## Volume per atom, formation energy and density of crystals that contain tungsten

Calculations with PBEsol, run in GPAW 26.7.0, provide the volume per atom, formation energy and density of the 11 crystals that contain tungsten in the table below. The mean atomic mass in the table follows from the formula rather than from the calculations.

```json
[
  {"crystal": "MnWB8", "structure": "P2/m", "volume per atom (Å³)": 7.86, "formation energy (eV/atom)": -0.2145, "mean atomic mass (u)": 32.5, "density (g/cm³)": 6.87},
  {"crystal": "Nb2WMoO8", "structure": "Pmmm", "volume per atom (Å³)": 11.25, "formation energy (eV/atom)": -2.2729, "mean atomic mass (u)": 49.5, "density (g/cm³)": 7.30},
  {"crystal": "Ti2Nb3WN6", "structure": "P3m1", "volume per atom (Å³)": 9.99, "formation energy (eV/atom)": -1.2498, "mean atomic mass (u)": 53.5, "density (g/cm³)": 8.90},
  {"crystal": "NbCo6W", "structure": "P-6m2", "volume per atom (Å³)": 11.36, "formation energy (eV/atom)": -0.1877, "mean atomic mass (u)": 78.8, "density (g/cm³)": 11.52},
  {"crystal": "WSi2", "structure": "fluorite", "volume per atom (Å³)": 16.63, "formation energy (eV/atom)": 0.4841, "mean atomic mass (u)": 80.0, "density (g/cm³)": 7.99},
  {"crystal": "Hf2Ta2WC5", "structure": "Imm2", "volume per atom (Å³)": 11.25, "formation energy (eV/atom)": -0.6597, "mean atomic mass (u)": 96.3, "density (g/cm³)": 14.21},
  {"crystal": "TaWC2", "structure": "P-6m2", "volume per atom (Å³)": 12.36, "formation energy (eV/atom)": -0.1534, "mean atomic mass (u)": 97.2, "density (g/cm³)": 13.06},
  {"crystal": "AgW", "structure": "CsCl type", "volume per atom (Å³)": 16.01, "formation energy (eV/atom)": 1.1293, "mean atomic mass (u)": 145.9, "density (g/cm³)": 15.13},
  {"crystal": "NbW3", "structure": "R-3m", "volume per atom (Å³)": 16.48, "formation energy (eV/atom)": 0.4736, "mean atomic mass (u)": 161.1, "density (g/cm³)": 16.23},
  {"crystal": "W6Mo", "structure": "C2/m", "volume per atom (Å³)": 15.65, "formation energy (eV/atom)": -0.0010, "mean atomic mass (u)": 171.3, "density (g/cm³)": 18.18},
  {"crystal": "AuW3", "structure": "Fm-3m", "volume per atom (Å³)": 16.12, "formation energy (eV/atom)": 0.5497, "mean atomic mass (u)": 187.1, "density (g/cm³)": 19.27}
]
```

When we move to crystals whose volume per atom is larger, the formation energy mostly becomes higher too. Nb2WMoO8 runs against this tendency: its volume per atom is larger than that of MnWB8 (11.25 Å³ against 7.86 Å³), yet its formation energy is lower (-2.2729 eV/atom against -0.2145 eV/atom). Compare WSi2 with AgW as well. Here the larger volume per atom belongs to WSi2 (16.63 Å³, while AgW has 16.01 Å³), and still WSi2 shows a lower formation energy, namely 0.4841 eV/atom against 1.1293 eV/atom. Nb2WMoO8 and NbCo6W have nearly the same volume per atom (11.25 Å³ and 11.36 Å³) but clearly different formation energies (-2.2729 eV/atom and -0.1877 eV/atom). Of all entries, WSi2 has the largest volume per atom, at 16.63 Å³, and MnWB8 the smallest volume per atom, at 7.86 Å³.